The table lists the mean nearest-neighbour distance, layer spacing and interlayer binding energy of 11 sheets that contain selenium. We calculate all values with PBE+D3(BJ) in GPAW 26.7.0.

```
crystal                             form  mean nearest-neighbour distance (Å)  layer spacing (Å)  binding energy of the two layers (J/m²)
Ga2TeSe    turned 180°, Te over a hollow                                2.518             8.0440                                     0.31
VTeSe               parallel, Se over Te                                2.553             6.9975                                     0.38
GaInTeSe            parallel, Se over Te                                2.634             9.1204                                     0.19
Y2Te2Se              parallel, Te over Y                                2.960            10.2094                                     0.33
Bi2Se2S             parallel, Se over Bi                                2.873             9.6940                                     0.34
In2SeS           turned 180°, Se over In                                2.593             8.2656                                     0.29
BiAsTeSe2           parallel, Te over Bi                                2.830             9.7839                                     0.39
NbSe2      turned 180°, Se over a hollow                                2.592             6.1291                                     0.61
ScGeSbSe4        turned 180°, Se over Sb                                2.671            12.8378                                     0.38
InSbTeSe2           parallel, Te over In                                2.844             9.6675                                     0.38
NbSeS                parallel, Se over S                                2.508             6.5577                                     0.39
```

The mean nearest-neighbour distance and the layer spacing follow a common trend: where the mean nearest-neighbour distance is larger, the layer spacing is usually larger too. One exception is Bi2Se2S: its mean nearest-neighbour distance is larger than that of ScGeSbSe4 (2.873 Å against 2.671 Å), yet its layer spacing is smaller (9.6940 Å against 12.8378 Å). Of all entries, ScGeSbSe4 shows the largest layer spacing, at 12.8378 Å, while NbSe2 shows the smallest layer spacing, at 6.1291 Å.